**Band gap and mean nearest-neighbour distance of crystals of space group R3**

We used VASP with PBEsol to calculate the band gap and mean nearest-neighbour distance of 12 crystals of space group R3. The table shows the values. Calculations of this kind do not establish that all these crystals can be made. Some of them exist only on paper.

| crystal | band gap (eV) | mean nearest-neighbour distance (Å) |
|---|---|---|
| Ta3MoSe6 | 0.000 | 2.55 |
| Al4Co3Ni | 0.000 | 2.37 |
| TaNb5P6 | 0.000 | 2.40 |
| KLiTa2Se6 | 0.269 | 2.56 |
| Ga5InAs4P2 | 0.432 | 2.41 |
| GaInBi2O6 | 1.626 | 2.10 |
| LuGaIn2O6 | 2.154 | 2.05 |
| ScGa5N6 | 2.203 | 1.96 |
| AlBiO3 | 2.414 | 2.02 |
| Li2ZrMoO6 | 2.622 | 1.94 |
| Na3LiNb4O12 | 2.912 | 1.98 |
| LaLuScAlO6 | 3.781 | 2.03 |

Of all entries, KLiTa2Se6 has the largest mean nearest-neighbour distance (2.56 Å). Li2ZrMoO6 has the smallest (1.94 Å). Crystals with a larger band gap mostly have a smaller mean nearest-neighbour distance. Compare LaLuScAlO6 and ScGa5N6. The band gap is 3.781 eV for LaLuScAlO6 and 2.203 eV for ScGa5N6. The mean nearest-neighbour distance of LaLuScAlO6, 2.03 Å, is nevertheless larger than that of ScGa5N6, 1.96 Å.